The following table gives the net spin moment per atom and degree of spin polarisation near the Fermi level for 8 crystals that contain nitrogen. The values are results of PW91 calculations run in SIESTA 5.4.2. The geometries were not optimized with the present method. They had been relaxed with PBE in advance. Mean atomic masses are also listed. They follow from the formula of each crystal rather than from the calculations.

```
crystal	structure	net moment per atom (μB)	mean atomic mass (u)	degree of spin polarisation (%)
MnMoN2	P-6m2	0.760	44.7	47.4
Mn6NiIrN2	Fm-3m	1.821	60.9	42.0
Ti2CrN3	Immm	0.343	31.6	14.7
Mn6FeIrN2	Fm-3m	0.533	60.6	12.2
Mn6CoIrN2	Fm-3m	1.303	60.9	11.9
TaCrN2	P-3m1	0.369	65.2	8.5
TiMoN2	P3m1	0.037	43.0	7.2
Hf2CrN3	P-3m1	0.338	75.2	4.2
```

Ordering the crystals by degree of spin polarisation near the Fermi level shows that the net spin moment per atom mostly follows. Those with a higher degree of spin polarisation near the Fermi level usually have a larger net spin moment per atom. Against this tendency, Ti2CrN3 has a higher degree of spin polarisation near the Fermi level than Mn6CoIrN2 (14.7 % and 11.9 %) but a smaller net spin moment per atom (0.343 μB and 1.303 μB).